VASP calculations with LAK gave the density and mean nearest-neighbour distance of the 9 crystals of two elements in the table. The mean atomic mass follows directly from each formula and is not an output of the calculations.

| crystal | mean atomic mass (u) | density (g/cm³) | mean nearest-neighbour distance (Å) |
|---|---|---|---|
| MgTe (zinc blende) | 75.95 | 3.6 | 2.8228 |
| RbBr (CsCl type) | 82.69 | 3.9 | 3.5659 |
| GeC (zinc blende) | 42.32 | 5.7 | 1.9951 |
| ZrO2 (Pca2_1) | 41.07 | 5.8 | 2.0701 |
| RuSe2 (rutile) | 86.34 | 6.7 | 2.4923 |
| NiGe2 (fluorite) | 67.98 | 7.1 | 2.4978 |
| WMo6 (Fmmm) | 108.51 | 11.0 | 2.7685 |
| YIr (CsCl type) | 140.56 | 11.3 | 2.9979 |
| PtRu (P4/mmm) | 148.07 | 16.4 | 2.7489 |

The highest density belongs to PtRu, at 16.4 g/cm³, and the lowest density to MgTe, at 3.6 g/cm³. Sorting by density roughly sorts by mean atomic mass as well, with higher mean atomic masses mostly among crystals of higher density. An exception: ZrO2 has a higher density than MgTe (5.8 g/cm³ against 3.6 g/cm³), yet its mean atomic mass is lower (41.07 u against 75.95 u). More volume per atom makes MgTe less dense than ZrO2 even though its atoms are heavier. The volumes per atom are 34.6 Å³ and 11.7 Å³.